The table holds calculated change in volume per atom and distance to the site's neighbours for 13 point defects in crystals that contain arsenic. The method was SevenNet-l3i5, and the program was SevenNet.

```
crystal        crystal structure                                                               defect  change in volume (%)  mean distance to neighbours (Å)
MoAs                    P6_3/mmc                                            W-doped, cell of 32 atoms                 0.106                            2.560
Ga4As3P                     Amm2  Si-doped, −1.5% biaxial strain in the (001) plane, cell of 32 atoms                -0.069                            2.388
Ga3AlAs4                   Pm-3m                                           Cd-doped, cell of 32 atoms                 1.561                            2.836
GaIn5As6                      Pm                                           Pb-doped, cell of 24 atoms                 1.401                            2.772
In2AsP                       R3m                                                               25% Si                -4.989                            2.507
Ga2AsP                        Cm                       12.5% O, +2% biaxial strain in the (010) plane                -1.404                            2.317
Al3Ga2SbAs4                  R3m                                           Sn-doped, cell of 30 atoms                 1.903                            2.749
GaAlAs2                       Cm                                           Si-doped, cell of 32 atoms                -0.472                            2.424
LiAsO3                       R-3                                            F-doped, cell of 40 atoms                 1.359                            2.102
Ga6SbAs3P2                  P3m1                                           Sn-doped, cell of 36 atoms                 1.411                            2.645
Al2GaInSb2As2                 Pm                     12.5% S, +1.2% biaxial strain in the (001) plane                -0.337                            2.642
Fe2As                     P4/nmm                                           Cu-doped, cell of 24 atoms                 0.159                            2.564
GaInAsP                     Pmm2                                                             12.5% Sn                 0.068                            2.613
```

The change in volume per atom ranges from -4.989 % for In2AsP with 25% Si to 1.903 % for Sn-doped Al3Ga2SbAs4. The distance to the site's neighbours and the change in volume per atom mostly rise together. A crystal with a larger distance to the site's neighbours usually has a larger change in volume per atom. Al2GaInSb2As2 with 12.5% S has a larger distance to the site's neighbours than F-doped LiAsO3 (2.642 Å against 2.102 Å). Yet its change in volume per atom is smaller: -0.337 % against 1.359 %. On average, the change in volume per atom is -0.997 % for the crystals that contain phosphorus, of which there are 5. It is 0.710 % for the rest.